**Calculated density, formation energy and volume per atom for crystals that contain nitrogen**

For 16 crystals that contain nitrogen we calculated the density, formation energy and volume per atom with PBEsol, using the unnamed plane-wave code, and the results are collected in the table below. The mean atomic mass needs no calculation, as it follows from the formula alone.

| crystal | structure | density (g/cm³) | mean atomic mass (u) | formation energy (eV/atom) | volume per atom (Å³) |
|---|---|---|---|---|---|
| LiBeN | P2_1/c | 1.983 | 10.0 | -0.924 | 8.36 |
| Si2N2O | Cmc2_1 | 2.779 | 20.0 | -1.732 | 11.97 |
| AlN | P4_2/mnm | 3.124 | 20.5 | -1.435 | 10.89 |
| CuGeSN | P6_3mc | 3.865 | 45.6 | 0.666 | 19.58 |
| ScAlN2 | C2/m | 4.225 | 25.0 | -1.601 | 9.82 |
| HfTiSi4N8 | Pm | 4.525 | 32.2 | -1.183 | 11.81 |
| Sc4AlGaN6 | C2/m | 4.770 | 30.0 | -1.556 | 10.46 |
| AlGa4N5 | R3m | 5.575 | 37.6 | -0.752 | 11.20 |
| Zr2AlN | R-3m | 5.760 | 55.9 | -1.157 | 16.10 |
| InBSbN | P3m1 | 6.356 | 65.3 | 0.128 | 17.07 |
| Ga2In5N7 | R3m | 6.727 | 58.0 | -0.097 | 14.31 |
| Hf2Ti4C3N3 | Cm | 8.365 | 52.2 | -1.437 | 10.36 |
| HfMoN2 | Pnnm | 11.700 | 75.6 | -1.070 | 10.73 |
| WMo2N3 | Cmc2_1 | 11.761 | 69.6 | -0.535 | 9.83 |
| TiTa2N | P4/nmm | 12.726 | 105.9 | -0.873 | 13.82 |
| WMoN2 | Cm | 12.912 | 77.0 | -0.507 | 9.90 |

The density is highest for WMoN2 (12.912 g/cm³) and lowest for LiBeN (1.983 g/cm³). The density tends to follow the mean atomic mass, being higher for most crystals whose mean atomic mass is higher. A counterexample is CuGeSN, whose mean atomic mass (45.6 u) is higher than that of Sc4AlGaN6 (30.0 u) but whose density (3.865 g/cm³) is lower than the value for Sc4AlGaN6 (4.770 g/cm³). The volume per atom of CuGeSN is 19.58 Å³, against 10.46 Å³ for Sc4AlGaN6. Because density is the mean atomic mass divided by this volume, the extra room makes CuGeSN the less dense crystal even though its atoms are heavier. Averaged over the 3 crystals that contain molybdenum, the density is 12.124 g/cm³, whereas the remaining crystals average 5.445 g/cm³. Some of these crystals exist only on paper, and calculations like these do not show which of them can be made.